Calculated values of the density, lattice parameter c and minimum direct gap are presented for 7 crystals of space group R-3m that contain oxygen. The calculations were carried out with GPAW 26.7.0 at the WC level.

```
crystal  density (g/cm³)  c (Å)  minimum direct gap (eV)
InAgO2             7.233  18.83                    1.016
GaAgO2             7.182  18.59                    1.807
InCuO2             6.391  17.37                    0.740
NaScO2             3.573  16.25                    4.719
NaCoO2             5.049  15.43                    0.964
MgZnO2             5.293  14.62                    2.913
LiCoO2             5.043  13.93                    1.056
```

In broad terms, the density tends to be higher where the lattice parameter c is larger. Comparing NaScO2 with MgZnO2 illustrates a departure from the trend. With a lattice parameter c of 16.25 Å against 14.62 Å, NaScO2 might be expected to follow the pattern, yet its density of 3.573 g/cm³ is lower than the 5.293 g/cm³ found for MgZnO2. Values of the density range from 3.573 g/cm³ for NaScO2 to 7.233 g/cm³ for InAgO2.